For 9 crystals of space group Cm, the table gives the effective hole mass, minimum direct gap and effective electron mass as GLLB-SC calculations in GPAW 26.7.0 yield them. We take the geometries from an earlier relaxation with PBE. The mean atomic mass does not come from the calculations but follows directly from the formula.

| crystal | mean atomic mass (u) | hole mass (mₑ) | minimum direct gap (eV) | electron mass (mₑ) |
|---|---|---|---|---|
| Si6Ge5Sn | 54.20 | 0.134 | 0.531 | 0.082 |
| Si4Ge5Sn | 59.42 | 0.122 | 0.865 | 0.217 |
| Si3Ge2 | 45.90 | 0.175 | 1.232 | 0.238 |
| Ga3InN4 | 47.50 | 0.393 | 1.749 | 0.133 |
| ZnCd4HgS6 | 75.66 | 0.356 | 1.826 | 0.147 |
| Zn2CdSe2S | 72.20 | 0.316 | 1.938 | 0.128 |
| Ga2B3P2N3 | 27.58 | 0.392 | 2.472 | 0.439 |
| B6PN5 | 13.82 | 0.349 | 2.832 | 0.486 |
| GaAlN2 | 31.18 | 0.579 | 4.397 | 0.253 |

The effective electron mass ranges from 0.082 mₑ for Si6Ge5Sn to 0.486 mₑ for B6PN5. Crystals with a higher mean atomic mass tend to have a smaller effective electron mass. Compare ZnCd4HgS6 with Si6Ge5Sn: the mean atomic mass of ZnCd4HgS6, 75.66 u, exceeds that of Si6Ge5Sn, 54.20 u, yet the effective electron mass of ZnCd4HgS6, 0.147 mₑ, is larger than the 0.082 mₑ of Si6Ge5Sn. Another pair runs against the tendency. Although Si4Ge5Sn shows the higher mean atomic mass (59.42 u, compared with 47.50 u for Ga3InN4), its effective electron mass of 0.217 mₑ is larger than that of Ga3InN4 (0.133 mₑ). Averaged over the 4 crystals that contain nitrogen, the effective electron mass comes to 0.328 mₑ, compared with 0.162 mₑ for the rest.